For 6 crystals of space group R3c that contain oxygen, the table shows the lattice parameter c and volume per atom. These were obtained from MACE-MPA-0 calculations in MACE 0.3.16.

| crystal | c (Å) | volume per atom (Å³) |
|---|---|---|
| CrAlO3 | 13.4300 | 9.5 |
| CrGaO3 | 13.6789 | 10.2 |
| TiZnO3 | 13.9384 | 10.7 |
| CrInO3 | 14.0277 | 11.5 |
| BiFeO3 | 14.2425 | 13.1 |
| MgZrO3 | 14.4219 | 11.9 |

The volume per atom of BiFeO3 is 13.1 Å³, the largest in the table. The volume per atom of CrAlO3 is 9.5 Å³, the smallest. The volume per atom and the lattice parameter c tend to rise together. Where the volume per atom is larger, the lattice parameter c is mostly larger too. The tendency fails for BiFeO3 and MgZrO3. Of the two, BiFeO3 has the larger volume per atom, with 13.1 Å³ against 11.9 Å³. But the lattice parameter c of BiFeO3 is smaller: 14.2425 Å against 14.4219 Å. If only the 3 crystals that contain chromium are counted, the mean volume per atom is 10.4 Å³. The other crystals give a mean of 11.9 Å³.